Below are 9 point defects in crystals that contain oxygen with their change in volume per atom, distance to the site's neighbours and substitution energy. All values come from MACE-MPA-0 calculations run in MACE.

| crystal | crystal structure | defect | change in volume (%) | mean distance to neighbours (Å) | substitution energy (eV) |
|---|---|---|---|---|---|
| La2SeO2 | P-3m1 | As-doped, cell of 30 atoms | -0.11 | 3.094 | 2.324 |
| PbO2 | rutile | S-doped, cell of 24 atoms | 3.81 | 2.572 | 1.982 |
| Lu2TaNbO8 | P2 | Br-doped, cell of 24 atoms | 12.88 | 2.562 | 4.680 |
| InCuO2 | R-3m | Pb-doped, cell of 28 atoms | 3.47 | 2.470 | 1.716 |
| MgAl2O4 | Cmcm | S-doped, cell of 70 atoms | 2.35 | 2.212 | 5.870 |
| MgSeO | R3 | N-doped, cell of 24 atoms | 1.12 | 2.045 | 3.277 |
| Mg5Zn3O8 | C2/m | Al-doped, cell of 32 atoms | 0.33 | 1.973 | -1.773 |
| ScAl2InO6 | R3 | Ge-doped, cell of 40 atoms | 0.53 | 1.949 | 4.149 |
| GaInO3 | P6_3/mmc | N-doped, cell of 30 atoms | 0.30 | 1.922 | 4.063 |

The substitution energy is highest for S-doped MgAl2O4 and lowest for Al-doped Mg5Zn3O8, with values of 5.870 eV and -1.773 eV. In this set, the change in volume per atom does not follow the substitution energy in any clear way. The defects are neutral, and their energies are for atoms exchanged with the pure elements.